Using SIESTA 5.4.2 with optB88-vdW, the elastic constant C12, elastic constant C11 and density of states near the Fermi level were calculated for 6 crystals that contain platinum, and the results are gathered in the table.

```
crystal	structure	C12 (GPa)	C11 (GPa)	DOS within 0.2 eV of the Fermi level (states/eV per atom)
Pt3Pb	Cu3Au type	156	215.35	0.29
Pt3Sn	Cu3Au type	169	257.86	0.29
PdPtS2	R3m	69	128.77	0.58
MnPt3	Cu3Au type	181	282.61	0.82
CoPt3	Cu3Au type	184	300.56	1.47
TiPt	CsCl type	209	177.35	1.49
```

Broadly, crystals with a higher elastic constant C12 also tend to have a higher density of states near the Fermi level. Not every crystal follows this pattern. Compare Pt3Sn and PdPtS2, whose elastic constant C12 values are 169 GPa and 69 GPa, respectively. Although the elastic constant C12 of Pt3Sn is higher, its density of states near the Fermi level (0.29 states/eV per atom) is lower than that of PdPtS2 (0.58 states/eV per atom).